# Shear modulus, density and volume per atom of crystals that contain scandium

For 15 crystals that contain scandium, the shear modulus, density and volume per atom were calculated with SevenNet-0 using SevenNet. The results are collected in the following table.

```
crystal      structure  shear modulus (GPa)  density (g/cm³)  volume per atom (Å³)
NaMg4Sc          F-43m                13.69             1.79                  25.5
Sc3CdAg2Sn3       Amm2                13.79             6.76                  22.4
ScCd         CsCl type                12.81             5.86                  22.3
ScAs         rock salt                30.27             4.80                  20.7
ScVGe4            F222                33.59             6.47                  16.5
ScAlIn2O4        P-3m1                34.84             5.48                  13.8
Y6ScAlN8          C2/m                81.81             5.46                  13.6
ScAlInBiO6          R3                52.12             5.98                  13.6
YSc2In2N5           Cm                81.04             6.21                  12.8
ScMnNi2P2       Pmn2_1                52.02             6.05                  12.8
LuScTa2O8           P2                60.47             7.96                  12.3
Sc2TaNbO8         Immm                78.47             5.54                  12.3
ScInSi2O7           C2                60.96             4.08                  12.1
ScTa2FeO8         Imm2                83.32             6.90                  11.8
Sc2GaN3          P-3m1                88.75             5.15                  10.8
```

The volume per atom and the shear modulus show a broad tendency to run in opposite directions. Crystals with a larger volume per atom mostly have a lower shear modulus. Against this tendency, Y6ScAlN8 has a larger volume per atom than LuScTa2O8 (13.6 Å³ and 12.3 Å³) but a higher shear modulus (81.81 GPa and 60.47 GPa).

The comparison between YSc2In2N5 and ScInSi2O7 yields an additional exception, since YSc2In2N5 combines the larger volume per atom (12.8 Å³ versus 12.1 Å³) with a shear modulus that is higher than that of ScInSi2O7 (81.04 GPa versus 60.96 GPa). Although the volume per atom of ScAlIn2O4 (13.8 Å³) is close to that of Y6ScAlN8 (13.6 Å³), the two differ clearly in shear modulus, with 34.84 GPa against 81.81 GPa.